## Calculated electron affinity and mean nearest-neighbour distance for films with (11-20) faces

The table listed the electron affinity and mean nearest-neighbour distance of 9 films with (11-20) faces, calculated with AM05 in SIESTA.

```
crystal          crystal structure    film  electron affinity (eV)  mean nearest-neighbour distance (Å)
Ca2SbBr(11-20)               P-6m2   5.3 Å                   2.158                                3.004
AlN(11-20)                wurtzite   9.4 Å                   2.754                                1.852
LiTaO3(11-20)                  R-3   5.3 Å                   2.931                                1.903
HgCdTe2(11-20)                P3m1   4.6 Å                   3.049                                2.760
ZnTe(11-20)               wurtzite  12.8 Å                   3.173                                2.626
CdHgTeSe(11-20)                R3m   4.5 Å                   3.479                                2.647
Cd2SeS(11-20)                 P3m1   6.3 Å                   3.857                                2.529
GaIn2Sb3(11-20)               P3m1   6.8 Å                   4.213                                2.758
AlP(11-20)                wurtzite   5.8 Å                   4.397                                2.347
```

In these data, the electron affinity did not follow the mean nearest-neighbour distance in any recognisable way.